The table lists the Fermi velocity, lattice parameter c and density of states near the Fermi level of 6 crystals of the WC type, calculated with SCAN in GPAW.

```
crystal  mean Fermi velocity (×10⁵ m/s)  c (Å)  DOS within 0.2 eV of the Fermi level (states/eV per atom)
SiC                               11.48  2.557                                                      0.264
MoC                                5.83  2.814                                                      0.196
MoP                                6.57  3.181                                                      0.355
WP                                 7.30  3.188                                                      0.345
MnFe                               3.56  3.895                                                      1.067
RhRu                               4.91  4.292                                                      1.033
```

Across the table, the density of states near the Fermi level and the lattice parameter c mostly increased together. One deviation concerned SiC and MoC. Although SiC had the higher density of states near the Fermi level, with 0.264 states/eV per atom against 0.196 states/eV per atom, its lattice parameter c (2.557 Å) was smaller than that of MoC (2.814 Å).